Here are 14 point defects in crystals that contain gallium. The change in volume per atom and distance to the site's neighbours in each row come from MACE-MPA-0 calculations run in MACE 0.3.16.

\begin{tabular}{lrrrr}
\hline
crystal & crystal structure & defect & change in volume (\%) & mean distance to neighbours (Å) \\
\hline
Rb2KGaF6 & Fm-3m & Cs-doped, cell of 40 atoms & 4.69 & 2.669 \\
GaInP2 & Pmn2\_1 & Hg-doped, cell of 32 atoms & 1.11 & 2.572 \\
Al2GaP3 & Cm & Zn-doped, cell of 24 atoms & 0.54 & 2.388 \\
Ga2PN & P-4m2 & C-doped, cell of 32 atoms & -0.03 & 2.050 \\
Al5GaAs2P4 & P3m1 & In-doped, cell of 48 atoms & 0.94 & 2.558 \\
GaP & wurtzite & O-doped, cell of 36 atoms & -2.57 & 2.153 \\
AlGaInP3 & C2 & Ge-doped, cell of 36 atoms & 0.23 & 2.417 \\
Ga3InN4 & P3m1 & Fe-doped, cell of 32 atoms & 0.79 & 2.023 \\
GaInAs2 & R3m & C-doped, cell of 28 atoms & -4.07 & 2.185 \\
GaAlSb2 & P-4m2 & S-doped, cell of 32 atoms & -1.84 & 2.542 \\
AlGaO3 & Cm & 16.7\% Ge & 0.85 & 1.804 \\
Ga2TeS2 & I4\_1md & Bi-doped, cell of 40 atoms & -0.28 & 2.754 \\
AlGaB2N4 & P3m1 & Zn-doped, cell of 32 atoms & 0.30 & 1.917 \\
Al2Ga3P5 & R3m & Ge-doped, cell of 30 atoms & 1.10 & 2.426 \\
\hline
\end{tabular}

Sorting by distance to the site's neighbours does not bring the change in volume per atom into any clear order. The change in volume per atom ranges from -4.07 % for C-doped GaInAs2 up to 4.69 % for Cs-doped Rb2KGaF6.